The volume per atom and density of states at the Fermi level of crystals that contain gold from calculation

For each of 10 crystals that contain gold, the table gives the volume per atom and density of states at the Fermi level as calculated with PBEsol in SIESTA.

```
crystal              volume per atom (Å³)  DOS at the Fermi level (states/eV per atom)
Cu2Au (CdI2 type)                  13.659                                         0.28
AuPd2 (CdI2 type)                  15.350                                         1.52
Cu3Au3Sn2 (Pm)                     16.597                                         0.26
Ag2Au (CdI2 type)                  16.978                                         0.26
Au3Pd3Sn2 (Pm)                     17.243                                         0.43
Au5As (R32)                        17.525                                         0.31
AgAuHg2 (Pmm2)                     18.499                                         0.31
Ag3Au3Sn2 (Pm)                     18.564                                         0.29
NaAu2 (cubic Laves)                20.135                                         0.22
In2Au (CdI2 type)                  22.553                                         0.33
```

At the top of the density of states at the Fermi level range is AuPd2 with 1.52 states/eV per atom, and at the bottom is NaAu2 with 0.22 states/eV per atom. Across the table, the volume per atom and the density of states at the Fermi level vary without a clear pattern between them.